Calculated values of volume per atom and density are tabulated for 8 elemental crystals. The method is revPBE+D3(BJ) and the program VASP.

| crystal | structure | volume per atom (Å³) | density (g/cm³) |
|---|---|---|---|
| Re | P6_3/mmc | 14.5 | 21.30 |
| Ni | bcc | 10.5 | 9.31 |
| Sb | I4/mmm | 25.5 | 7.93 |
| Te | P3_121 | 31.0 | 6.83 |
| As | Pm-3m | 19.1 | 6.51 |
| Ge | diamond | 22.9 | 5.28 |
| Ca | Pm-3m | 39.5 | 1.69 |
| Rb | bcc | 89.4 | 1.59 |

Of all the entries, Re has the highest density, at 21.30 g/cm³. The lowest is that of Rb, at 1.59 g/cm³. On the whole, the density is lower where the volume per atom is larger. The tendency does not hold for Sb and As. Although Sb has the larger volume per atom of the two (25.5 Å³, 19.1 Å³), its density of 7.93 g/cm³ is higher than the 6.51 g/cm³ of As. Density is mass per volume, and here the mass decides it: an average of 122 u per atom in Sb against 75 u in As. Hence Sb is denser despite its larger volume per atom. Likewise, Te and Ge do not follow the pattern. Te has the larger volume per atom, 31.0 Å³ against 22.9 Å³. Its density, however, is higher than the one obtained for Ge: 6.83 g/cm³ compared with 5.28 g/cm³. Why is Te denser than Ge when its atoms have more room? Its atoms are heavier on average, 128 u compared with 73 u.